For 8 crystals that contain tin I calculated the densities with revPBE, using the unnamed code. The results are in the table. The mean atomic mass column comes straight from the formula, not from the calculations. The densities are revPBE values. Because revPBE usually gives slightly larger volumes than measured, they are probably slightly low.

| crystal | structure | density (g/cm³) | mean atomic mass (u) |
|---|---|---|---|
| SnTe | rock salt | 6.068 | 123 |
| SnS | Cmcm | 5.035 | 75 |
| SnS | zinc blende | 3.503 | 75 |
| SnS | rock salt | 4.896 | 75 |
| SnSb | rock salt | 6.600 | 120 |
| SnSe | rock salt | 5.761 | 99 |
| SnTe | CsCl type | 6.881 | 123 |
| SnAs | rock salt | 6.441 | 97 |

On the whole, the density is higher where the mean atomic mass is higher. One pair that does not fit is SnTe (rock salt) (mean atomic mass 123 u, density 6.068 g/cm³) and SnSb (mean atomic mass 120 u, density 6.600 g/cm³). The mean atomic mass of SnTe (rock salt) is higher, and still its density is lower. Density is mean atomic mass divided by volume per atom. For SnTe (rock salt) the mean atomic mass is higher than for SnSb, but the volume per atom is larger still, 33.70 Å³ against 30.25 Å³. This outweighs the mass, so SnTe (rock salt) comes out less dense. The 3 crystals that contain sulfur have a mean density of 4.478 g/cm³, the others one of 6.350 g/cm³. Down one group, with everything else fixed, the density goes up step by step: SnS (rock salt) 4.896 g/cm³, SnSe 5.761 g/cm³, SnTe (rock salt) 6.068 g/cm³. SnTe (CsCl type) has the highest density in the table, 6.881 g/cm³, and SnS (zinc blende) has the lowest density, 3.503 g/cm³.